Here we have 9 crystals that contain gallium, and for each one the table lists the isotopically pure lattice thermal conductivity at 300 K and Young's modulus, which we calculated with PET-OMat-S+D3(BJ) in UPET 0.3.1.

```
crystal         structure  lattice thermal conductivity at 300 K, single isotopes (W/(m K))  Young's modulus (GPa)
Al2GaP2N            I-4m2                                                                30                    154
GaP           zinc blende                                                               125                    127
Al2GaAsP2           I-4m2                                                                43                    114
Ga5InP6              P3m1                                                                43                    109
GaAs          zinc blende                                                                36                     98
AlGaIn2P4           P-4m2                                                                36                     95
Al2Ga4Sb3As3         P3m1                                                                17                     82
AlGaIn2As4          P-4m2                                                                16                     77
Ga5InSb6             P3m1                                                                 6                     64
```

The Young's modulus spans from 64 GPa for Ga5InSb6 up to 154 GPa for Al2GaP2N. Now compare isotopically pure lattice thermal conductivity at 300 K with Young's modulus: crystals with a higher isotopically pure lattice thermal conductivity at 300 K mostly have a higher Young's modulus too. Against the trend, Ga5InP6 has a higher isotopically pure lattice thermal conductivity at 300 K than Al2GaP2N, 43 W/(m K) against 30 W/(m K), and a Young's modulus that is lower, 109 GPa against 154 GPa. Take the 5 crystals that contain phosphorus. Their mean Young's modulus is 120 GPa. For the remaining crystals it's 80 GPa.